# Volume per atom and density of crystals of space group P3m1 that contain phosphorus

We calculated the volume per atom and density of 9 crystals of space group P3m1 that contain phosphorus. The method was LDA, and the runs were done in SIESTA.

```
crystal,volume per atom (Å³),density (g/cm³)
Al3SbPN,18.74,3.66
TaPC2,12.84,7.63
GaBP2,15.47,3.82
MgCd2AsP,20.45,5.77
GaIn2AsP2,24.16,5.00
Cd2PI,29.60,5.37
HfPI,25.18,7.40
AlGa2AsP2,20.83,4.03
Al2AsP,21.30,3.12
```

In the table, Cd2PI has the largest volume per atom. That value is 29.60 Å³. At the other end sits TaPC2, with 12.84 Å³. The density and the volume per atom do not track each other here. Knowing one tells you little about the other. Density is the mean atomic mass divided by the volume per atom. With mass in u and volume in Å³, we multiply by 1.6605 to get g/cm³.